# Density of states near the Fermi level and maximum atomic spin moment for a set of crystals that contain chromium

The table lists density of states near the Fermi level and maximum atomic spin moment for 11 crystals that contain chromium. All values were calculated with LDA in CP2K 2026.2. Before these calculations, all structures had been relaxed with PBEsol.

```
crystal,DOS within 0.2 eV of the Fermi level (states/eV per atom),max. spin moment of an atom (μB)
La2MnCrS6 (Fm-3m),0.3,3.463
MnCrAs2 (Pnnm),0.6,2.929
CrCoBi2O6 (P4mm),1.0,0.000
Y2Cr2S3O3 (P-4m2),0.4,2.853
CrGe2S3 (Immm),0.3,3.927
Ti2CrN3 (Immm),0.4,2.200
CrAs (Pnma),0.6,2.512
Cr3Fe3Ni2C2 (P-4m2),1.7,0.248
CrO2 (P4_2/mnm),0.3,2.188
KCrF3 (cubic perovskite),0.2,3.986
CrAlCo2 (Heusler),1.0,1.564
```

Crystals with a larger maximum atomic spin moment mostly have a lower density of states near the Fermi level. The trend does not hold for MnCrAs2 and CrO2. Although the maximum atomic spin moment of MnCrAs2 is larger (2.929 μB versus 2.188 μB), its density of states near the Fermi level is higher (0.6 states/eV per atom versus 0.3 states/eV per atom). The maximum atomic spin moment is largest for KCrF3 and smallest for CrCoBi2O6, at 3.986 μB and 0.000 μB respectively.